The table below gives the refractive index and shear modulus of 7 crystals of three elements, all calculated with PBE+D3(BJ) in VASP.

| crystal | long-wavelength refractive index | shear modulus (GPa) |
|---|---|---|
| GaSBr (Pmmn) | 2.52 | 20.47 |
| CaMg2Cl6 (C2/m) | 1.69 | 11.64 |
| Be4I5Br3 (P1) | 1.89 | 6.24 |
| WMo3S8 (Pmm2) | 3.53 | 46.70 |
| WTeS (P6_3mc) | 3.85 | 49.08 |
| LaTeCl (P6_3mc) | 2.53 | 17.02 |
| ZnSnS2 (Cm) | 3.23 | 21.73 |

In most cases a higher shear modulus goes with a higher refractive index, although there are exceptions. The trend breaks down for GaSBr and LaTeCl. Although GaSBr has the higher shear modulus of the two (20.47 GPa and 17.02 GPa), its refractive index is lower than that of LaTeCl (2.52 and 2.53). The shear modulus ranges from 6.24 GPa for Be4I5Br3 up to 49.08 GPa for WTeS.